Data on surface energy, electron affinity, band gap and ionisation energy for films that contain magnesium

For each of 12 films that contain magnesium, the table gives surface energy, electron affinity, band gap and ionisation energy. The values come from calculations with LDA, carried out in CP2K.

```
crystal           crystal structure    film  surface energy (J/m²)  electron affinity (eV)  band gap (eV)  ionisation energy (eV)
Mg2C(111)              antifluorite   9.4 Å                   0.94                    1.95          0.865                    2.81
NaMgSb(001)                  P4/nmm   7.6 Å                   0.30                    2.20          1.210                    3.41
MgF2(001)                    rutile   6.2 Å                   1.28                    2.41          6.028                    8.43
MgO(110)                  rock salt   8.8 Å                   2.62                    2.90          1.844                    4.75
Mg3Zn2O5(010)                  Immm   4.2 Å                   1.10                    3.07          2.216                    5.28
MgSnO3(0001)                    R-3  14.1 Å                   1.22                    3.16          3.033                    6.19
MgSiO3(001)                    Pnma   9.5 Å                   1.81                    3.56          3.568                    7.13
MgZnO2(110)                  P4/mmm   4.3 Å                   1.04                    3.58          1.168                    4.75
MgZnSeS(11-20)                 P3m1   8.1 Å                   0.47                    3.67          2.533                    6.20
MgSnN2(11-20)                   R3m   3.4 Å                   1.41                    4.41          1.230                    5.64
MgZn2CdO4(11-20)               P3m1   6.5 Å                   1.16                    4.74          1.431                    6.18
MgTe(10-10)               NiAs type   7.2 Å                   0.56                    4.75          1.309                    6.06
```

Across the table, the band gap ranges from 0.865 eV for Mg2C(111) to 6.028 eV for MgF2(001). Crystals with a larger band gap tend to have a higher ionisation energy. Against the trend, MgO(110), although its band gap (1.844 eV) is larger than that of MgSnN2(11-20) (1.230 eV), has an ionisation energy of 4.75 eV, which is lower than the 5.64 eV of MgSnN2(11-20).